Using SevenNet 0.13.0 with SevenNet-l3i5, mean nearest-neighbour distance and density were computed for 19 crystals that contain lithium, and these values make up the table below. Unlike the other columns, the mean atomic mass comes from the chemical formula, not from the calculations.

| crystal | structure | mean nearest-neighbour distance (Å) | mean atomic mass (u) | density (g/cm³) |
|---|---|---|---|---|
| Li2TaNbO6 | Fm-3m | 2.147 | 38.37 | 5.078 |
| LiBiO3 | R3 | 2.069 | 52.78 | 6.634 |
| Li2AlGaO4 | C2/m | 1.997 | 21.82 | 4.133 |
| BaLiLaTeO6 | F-43m | 2.143 | 50.68 | 6.356 |
| LiTaO3 | Cmcm | 1.923 | 47.18 | 5.346 |
| KLiTaNbO6 | R3 | 2.014 | 41.59 | 5.292 |
| LiMg2Pt | Heusler | 2.789 | 62.66 | 6.228 |
| Li2PdSe2 | Immm | 2.500 | 55.65 | 4.339 |
| Li2LuIn | Heusler | 2.934 | 75.92 | 6.486 |
| LiIr | WC type | 2.671 | 99.58 | 12.137 |
| Li2VCoP2 | P-4m2 | 2.404 | 30.95 | 3.658 |
| LiMnPO4 | P-42c | 1.704 | 22.41 | 2.814 |
| LiFeS2 | P-3m1 | 2.368 | 31.73 | 3.687 |
| Li4CuAgSb2 | R3m | 2.777 | 55.34 | 5.341 |
| Li4SO | P4/mmm | 2.202 | 12.64 | 1.780 |
| Li2InPd | F-43m | 2.780 | 58.78 | 5.904 |
| Li3Zn2SbO6 | C2/m | 2.078 | 30.78 | 5.081 |
| Li5V4O8 | F-43m | 2.021 | 21.56 | 3.861 |
| Ba2LiAgF6 | Fm-3m | 2.208 | 50.35 | 5.321 |

Next, set density against mean atomic mass. On the whole, the crystals with a higher density are those with a higher mean atomic mass. Against the tendency, LiTaO3 combines a higher density than Li2PdSe2 (5.346 g/cm³ against 4.339 g/cm³) with a mean atomic mass that is lower (47.18 u against 55.65 u). Why is Li2PdSe2 less dense than LiTaO3 despite its heavier atoms? Each atom occupies more space (21.3 Å³ against 14.7 Å³), and since density is mean atomic mass over volume per atom, this outweighs the extra mass. Reading down the column, LiIr has the highest density, 12.137 g/cm³, and Li4SO the lowest, 1.780 g/cm³.

As for making these crystals, the calculations leave the question open. Some of them exist only on paper.